The table lists volume per atom and formation energy for 12 crystals of space group Pbcn. All values were calculated with PBEsol in Quantum ESPRESSO 7.5.

```
crystal  volume per atom (Å³)  formation energy (eV/atom)
ZrO2                    12.23                     -3.4775
TiO2                    10.15                     -3.1435
Al2O3                    8.40                     -3.0211
TaAlO4                  10.04                     -3.0073
CrO2                     9.16                     -1.9653
SnO2                    11.99                     -1.7373
GeO2                     9.25                     -1.7304
In2O3                   12.26                     -1.6477
PbO2                    13.68                     -0.9136
VS2                     15.75                     -0.9080
Ir2Se3                  18.02                     -0.2670
W2C                     12.31                     -0.0983
```

Crystals with a larger volume per atom mostly have a higher formation energy as well. ZrO2 and CrO2 go against this. ZrO2 has the larger volume per atom (12.23 Å³ against 9.16 Å³), yet its formation energy is lower: -3.4775 eV/atom against -1.9653 eV/atom. Split the table into the 9 crystals that contain oxygen and the rest. The mean volume per atom is 10.80 Å³ in the first group and 15.36 Å³ in the second. Ir2Se3 has the largest volume per atom in the table, 18.02 Å³. Al2O3 has the smallest, 8.40 Å³.